**Results for sheets that contain hafnium: energy above the bulk, layer spacing and mean nearest-neighbour distance**

We ran PET-OMat-S+D3(BJ) calculations in UPET for 10 sheets that contain hafnium, and the table gives their energy above the bulk, layer spacing and mean nearest-neighbour distance.

```
crystal        form  energy above the bulk (J/m²)  layer spacing (Å)  mean nearest-neighbour distance (Å)
Hf3SeS5    3 layers                         0.426             5.8291                                 2.55
ZrHfN2Cl2  2 layers                         0.281             9.1826                                 2.32
Hf2TiSnS8  2 layers                         0.408             5.7226                                 2.49
HfSn2SeS5  2 layers                         0.349             5.9056                                 2.57
HfBrN      3 layers                         0.324             9.7454                                 2.37
HfSeS      4 layers                         0.430             5.9273                                 2.58
Hf2TeSeS2  2 layers                         0.419             6.2174                                 2.61
Hf2Se3S    2 layers                         0.428             6.0512                                 2.61
ZrHfSe4    2 layers                         0.462             6.0709                                 2.67
Zr3HfS8    2 layers                         0.433             5.7344                                 2.55
```

The energy above the bulk and the mean nearest-neighbour distance tend to rise together: a higher energy above the bulk usually comes with a larger mean nearest-neighbour distance. Compare Zr3HfS8 with Hf2TeSeS2. With 0.433 J/m², Zr3HfS8 has a higher energy above the bulk than Hf2TeSeS2 (0.419 J/m²), and still its mean nearest-neighbour distance of 2.55 Å is smaller than that of Hf2TeSeS2, which is 2.61 Å. The highest energy above the bulk in the table belongs to ZrHfSe4, at 0.462 J/m². At the other end is ZrHfN2Cl2, with 0.281 J/m².